# Computed maximum gap near the Fermi level and substitution energy, point defects in crystals that contain tin

Below are 6 point defects in crystals that contain tin with their maximum gap near the Fermi level and substitution energy, all calculated with PBEsol using GPAW.

<table>
<tr><th>crystal</th><th>crystal structure</th><th>defect</th><th>max. gap near the Fermi level (eV)</th><th>substitution energy (eV)</th></tr>
<tr><td>GeSnO4</td><td>Cmmm</td><td>P-doped, cell of 24 atoms</td><td>0.2</td><td>5.9</td></tr>
<tr><td>SnO2</td><td>rutile</td><td>N-doped, +2% biaxial strain in the (001) plane, cell of 24 atoms</td><td>0.8</td><td>4.5</td></tr>
<tr><td>SnSiO4</td><td>Cmmm</td><td>Sb-doped, cell of 24 atoms</td><td>0.9</td><td>4.4</td></tr>
<tr><td>SnS2</td><td>I4_1/amd</td><td>Rh-doped, cell of 24 atoms</td><td>1.0</td><td>0.2</td></tr>
<tr><td>Ag2SnPbSe4</td><td>I-4</td><td>In-doped, cell of 32 atoms</td><td>0.3</td><td>-0.2</td></tr>
<tr><td>Sn2SeS3</td><td>Imm2</td><td>Br-doped, cell of 24 atoms</td><td>0.4</td><td>-0.5</td></tr>
</table>

The largest maximum gap near the Fermi level belongs to Rh-doped SnS2, at 1.0 eV, and the smallest maximum gap near the Fermi level to P-doped GeSnO4, at 0.2 eV. Here the substitution energy does not follow the maximum gap near the Fermi level in any clear pattern. Each defect is neutral, and its energy is taken for atoms exchanged with the pure elements.